### Volume per atom and electronic permittivity across crystals of space group Cm

We calculate the volume per atom and electronic permittivity of 18 crystals of space group Cm with PBEsol, using VASP, and collect the results below.

```json
[
  {"crystal": "MgZnS2", "volume per atom (Å³)": 20.9, "electronic relative permittivity": 4.964},
  {"crystal": "K2IBrO6", "volume per atom (Å³)": 16.9, "electronic relative permittivity": 3.639},
  {"crystal": "NaPTeH2O3", "volume per atom (Å³)": 15.0, "electronic relative permittivity": 3.492},
  {"crystal": "Al2AsP", "volume per atom (Å³)": 21.6, "electronic relative permittivity": 8.943},
  {"crystal": "CsPTeH2O3", "volume per atom (Å³)": 18.9, "electronic relative permittivity": 3.314},
  {"crystal": "Al2PN", "volume per atom (Å³)": 14.7, "electronic relative permittivity": 7.682},
  {"crystal": "Al3GaP4", "volume per atom (Å³)": 20.4, "electronic relative permittivity": 8.947},
  {"crystal": "CaMg3Se4", "volume per atom (Å³)": 28.0, "electronic relative permittivity": 4.624},
  {"crystal": "Mg2TiSiO6", "volume per atom (Å³)": 10.8, "electronic relative permittivity": 3.472},
  {"crystal": "Na2IBrO6", "volume per atom (Å³)": 21.0, "electronic relative permittivity": 2.329},
  {"crystal": "Al6As5P", "volume per atom (Å³)": 22.5, "electronic relative permittivity": 9.329},
  {"crystal": "GeSnC2", "volume per atom (Å³)": 13.8, "electronic relative permittivity": 8.854},
  {"crystal": "Rb2IBrO6", "volume per atom (Å³)": 17.8, "electronic relative permittivity": 3.491},
  {"crystal": "GeSiC2", "volume per atom (Å³)": 11.1, "electronic relative permittivity": 7.622},
  {"crystal": "Al4GaAsP4", "volume per atom (Å³)": 20.9, "electronic relative permittivity": 9.027},
  {"crystal": "Y2HfGeO7", "volume per atom (Å³)": 14.9, "electronic relative permittivity": 3.628},
  {"crystal": "Mg3ZnCd2Te6", "volume per atom (Å³)": 32.7, "electronic relative permittivity": 7.149},
  {"crystal": "TaVCdO6", "volume per atom (Å³)": 12.5, "electronic relative permittivity": 5.423}
]
```

Al6As5P has the highest electronic permittivity in the table, at 9.329, and Na2IBrO6 the lowest, at 2.329. The electronic permittivity gives no useful indication of the volume per atom here. Splitting the table, the 8 crystals that contain oxygen give a mean electronic permittivity of 3.599, the remaining ones 7.714.

These calculations do not establish that every crystal here can be made. Some exist only on paper.